I ran PBE calculations in VASP 6.6.1 for 6 point defects in crystals that contain tantalum, and the table gives the resulting substitution energy, distance to the site's neighbours and maximum gap near the Fermi level.

| crystal | crystal structure | defect | substitution energy (eV) | mean distance to neighbours (Å) | max. gap near the Fermi level (eV) |
|---|---|---|---|---|---|
| Ba2ScTaO6 | Amm2 | Cl-doped, cell of 30 atoms | 3.3 | 2.5220 | 1.6 |
| Li2TaNbO6 | R3 | Na-doped, cell of 40 atoms | 0.7 | 2.3381 | 3.4 |
| TaNO | P2_1/c | Ge-doped, cell of 24 atoms | 7.2 | 2.3359 | 0.5 |
| K2TaNbO6 | R3m | Ti-doped, cell of 40 atoms | 1.5 | 2.0338 | 2.1 |
| KNaTa2O6 | P4/mmm | W-doped, cell of 30 atoms | 2.9 | 1.9598 | 1.7 |
| TaNbO5 | Pm | N-doped, cell of 28 atoms | 4.6 | 1.9478 | 0.9 |

The ranking by substitution energy was the exact reverse of the ranking by maximum gap near the Fermi level for every crystal. In terms of maximum gap near the Fermi level, Na-doped Li2TaNbO6 was at the top with 3.4 eV and Ge-doped TaNO at the bottom with 0.5 eV. I split the table into the 3 crystals that contain niobium and the remainder. The mean maximum gap near the Fermi level was 2.1 eV for the first group and 1.3 eV for the second.

All defects were treated as neutral, with energies referenced to exchanging atoms with the pure elements.